**Table of net spin moment per atom and lattice parameter a for crystals of space group I2_13**

This table contains 9 crystals of space group I2_13. Their net spin moment per atom and lattice parameter a were not taken from experiment but calculated with PBE+U in VASP 6.6.1.

| crystal | net moment per atom (μB) | a (Å) |
|---|---|---|
| Gd5Be2Ru3 | 3.597 | 9.484 |
| Cs2Fe2O3 | 0.000 | 8.884 |
| Gd5Zn2Ru3 | 3.590 | 9.682 |
| Eu5Al2Ru3 | 3.496 | 10.064 |
| Gd5Ga2Ru3 | 3.600 | 9.707 |
| Eu5Zn2Re3 | 3.055 | 10.102 |
| Eu5Ir3Pb2 | 3.573 | 10.413 |
| Gd5Al2Ru3 | 3.598 | 9.728 |
| K2Fe2O3 | 0.000 | 8.380 |

Among the listed crystals, the lattice parameter a of Eu5Ir3Pb2 is largest and that of K2Fe2O3 is smallest, with 10.413 Å and 8.380 Å respectively. Within this set of crystals, the net spin moment per atom cannot be inferred from the lattice parameter a, since no clear connection between the two is present. The 3 crystals that contain europium have a mean lattice parameter a of 10.193 Å, the remaining ones a mean of 9.311 Å.